### Table of calculated work function and density of states near the Fermi level: films that contain copper

For 10 films that contain copper, the work function and density of states near the Fermi level were calculated with PBEsol using VASP, and the results are given in the table.

```
crystal	crystal structure	film	work function (eV)	DOS within 0.2 eV of the Fermi level (states/eV per atom)
ScInCu2(110)	Heusler	4.5 Å	4.026	0.67
CuSe2(001)	Pa-3	9.1 Å	5.082	0.66
Al5FeCu4(010)	C2/m	4.0 Å	4.590	0.58
CuAu3Sn4(10-10)	P-3m1	7.4 Å	4.279	0.55
MgCu2O3(010)	Pmmn	14.0 Å	5.559	0.52
In4Cu(110)	Ccce	8.2 Å	3.970	0.48
Cu2Pt(001)	I4/mmm	19.6 Å	4.515	0.40
CuAg(11-20)	P3m1	5.5 Å	4.354	0.36
AlCu(110)	P4/mmm	14.0 Å	4.521	0.34
InCu3O2(0001)	R-3m	9.7 Å	4.581	0.05
```

- The work function is largest for MgCu2O3(010) (5.559 eV) and smallest for In4Cu(110) (3.970 eV).
- A clear correlation between work function and density of states near the Fermi level is not found in the present data.
- When the table is divided into the 3 crystals that contain indium and the others, mean work functions of 4.192 eV and 4.700 eV are found, respectively.